Results for crystals of space group Cm: formation energy and mean nearest-neighbour distance

Below are 9 crystals of space group Cm with their formation energy and mean nearest-neighbour distance, each calculated in GPAW 26.7.0 using PBEsol.

| crystal | formation energy (eV/atom) | mean nearest-neighbour distance (Å) |
|---|---|---|
| Co2WSnO7 | −1.3526 | 1.88 |
| Hf3Ta5C5 | −0.7116 | 2.19 |
| Zn2BeHg3S6 | −0.4924 | 2.31 |
| CdHg2Se3 | −0.3403 | 2.64 |
| TaWSi2Ge2 | −0.3130 | 2.65 |
| Sn3TeSe4S | −0.3128 | 2.68 |
| TaAl7CuMo2 | −0.2267 | 2.62 |
| AlGa2Sb3 | −0.1284 | 2.65 |
| Na4Li2ZnGa2 | −0.0067 | 2.78 |

Crystals with a larger mean nearest-neighbour distance tend to have a higher formation energy as well. Not every pair follows the rule. The mean nearest-neighbour distance of TaWSi2Ge2 is larger than that of TaAl7CuMo2, 2.65 Å against 2.62 Å, yet its formation energy, −0.3130 eV/atom, is lower than that of TaAl7CuMo2, −0.2267 eV/atom. The mean nearest-neighbour distance is largest for Na4Li2ZnGa2, at 2.78 Å, and smallest for Co2WSnO7, at 1.88 Å.